## Calculated minimum optical phonon frequency, transverse speed of sound, Young's modulus and volume per atom of crystals that contain gallium

The table covers 9 crystals that contain gallium. Each row gives minimum optical phonon frequency, transverse speed of sound, Young's modulus and volume per atom as calculated with MACE-MPA-0, using MACE 0.3.16.

| crystal | structure | min. optical phonon at Γ (cm⁻¹) | transverse speed of sound (km/s) | Young's modulus (GPa) | volume per atom (Å³) |
|---|---|---|---|---|---|
| AlGa2Au3O6 | C2/m | 76.10 | 2.36 | 142 | 12.250 |
| GaInAg2O4 | C2/m | 69.47 | 2.44 | 110 | 13.983 |
| Zr2GaBiTe2 | P-4m2 | 65.89 | 2.40 | 119 | 23.952 |
| Ga7InAs3P5 | Cm | 55.72 | 2.96 | 101 | 22.567 |
| AlGa2In3As6 | Cm | 44.21 | 2.21 | 64 | 26.608 |
| AlGa3Sb3As | P3m1 | 39.43 | 2.32 | 68 | 28.366 |
| AlGaIn2Sb4 | Amm2 | 35.96 | 2.01 | 54 | 32.848 |
| Ga2In3N5 | R-3m | −131.51 | 3.35 | 228 | 11.677 |
| Y3Sc2GaN6 | C2/m | −208.56 | 4.15 | 238 | 12.969 |

Of all the crystals here, AlGaIn2Sb4 comes out with the largest volume per atom (32.848 Å³), while Ga2In3N5 has the smallest (11.677 Å³). Crystals with a higher Young's modulus mostly have a smaller volume per atom, though not without exception. Zr2GaBiTe2 and GaInAg2O4 go against this: Zr2GaBiTe2 has the higher Young's modulus (119 GPa against 110 GPa), yet its volume per atom is larger, 23.952 Å³ against 13.983 Å³. The crystals that contain aluminium (4 of them) have a mean volume per atom of 25.018 Å³, the others one of 17.030 Å³.

The negative values in the table mark imaginary frequencies, and an imaginary frequency shows that the structure isn't stable in this form. Whether all of these crystals can be made is not something these calculations show, and some exist only on paper.